This table gives the minimum direct gap and lattice parameter a of 7 crystals of space group I-4 that contain tellurium. The figures were calculated, using AM05 within SIESTA 5.4.2. We include the mean atomic mass for comparison, but it is derived from the formula rather than from the calculations.

```
crystal     mean atomic mass (u)  minimum direct gap (eV)   a (Å)
ZnIn2Te4                  115.06                      0.9  6.1295
Al2CuAgTe4                 91.97                      1.2  6.1936
In2CdTe4                  121.78                      0.9  6.2610
MgIn2Te4                  109.19                      1.2  6.2746
LiAl2AgTe4                 84.90                      1.9  6.3725
NaAl2AgTe4                 86.90                      1.6  6.6518
CaIn2Te4                  111.45                      1.5  7.3246
```

The lattice parameter a and the minimum direct gap tend to rise together: a larger lattice parameter a mostly goes with a larger minimum direct gap. Compare CaIn2Te4 with LiAl2AgTe4. The lattice parameter a is 7.3246 Å for CaIn2Te4 and 6.3725 Å for LiAl2AgTe4, so CaIn2Te4 has the larger lattice parameter a, but its minimum direct gap is smaller: 1.5 eV against 1.9 eV. Of the crystals listed, CaIn2Te4 has the largest lattice parameter a (7.3246 Å) and ZnIn2Te4 the smallest (6.1295 Å).